The elastic constant C11, longitudinal speed of sound and elastic constant C33 of 17 crystals that contain sulfur were calculated with PET-OMat-S, using UPET, and are given in the table.

| crystal | C11 (GPa) | longitudinal speed of sound (km/s) | C33 (GPa) |
|---|---|---|---|
| CdPb4Te4S (R3m) | 49 | 2.5 | 52.63 |
| MgZnCd2S4 (I-4) | 74 | 4.7 | 73.74 |
| Hg4TeSe2S (P4/mmm) | 72 | 2.8 | 76.06 |
| Hg3SeS2 (P31m) | 66 | 3.0 | 78.34 |
| Mg2Zn5Te6S (R3m) | 66 | 3.7 | 80.88 |
| Mg4Cd4Se3S5 (R3m) | 75 | 4.4 | 81.16 |
| Cu2AuAsS4 (P-42m) | 88 | 4.2 | 83.46 |
| Mg3ZnSe3S (R3m) | 79 | 4.7 | 83.72 |
| MgCdHgS3 (P3m1) | 82 | 4.0 | 84.58 |
| Ba2MgS3 (P-3m1) | 65 | 4.3 | 87.27 |
| NaIrS2 (P-3m1) | 167 | 4.4 | 90.61 |
| ZnSnS2 (R-3m) | 83 | 4.2 | 106.99 |
| Zn4CdSe3S2 (R3m) | 96 | 4.4 | 108.39 |
| Mg2Zn5CdS8 (R3m) | 99 | 5.2 | 116.18 |
| HfSiS (P4/nmm) | 270 | 5.7 | 207.92 |
| Ni6SiS2 (I4mm) | 209 | 5.9 | 235.91 |
| NiAuS2 (R-3m) | 101 | 4.0 | 302.07 |

Crystals with a higher elastic constant C11 mostly have a higher elastic constant C33, with some exceptions. One exception: the elastic constant C11 of MgZnCd2S4 is higher than that of Ba2MgS3, 74 GPa against 65 GPa, yet its elastic constant C33, 73.74 GPa, is lower than 87.27 GPa. Cu2AuAsS4 and MgCdHgS3 give another counterexample. The elastic constant C11 of Cu2AuAsS4, 88 GPa, is higher than the 82 GPa of MgCdHgS3, while the elastic constant C33 of Cu2AuAsS4, 83.46 GPa, is lower than the 84.58 GPa of MgCdHgS3.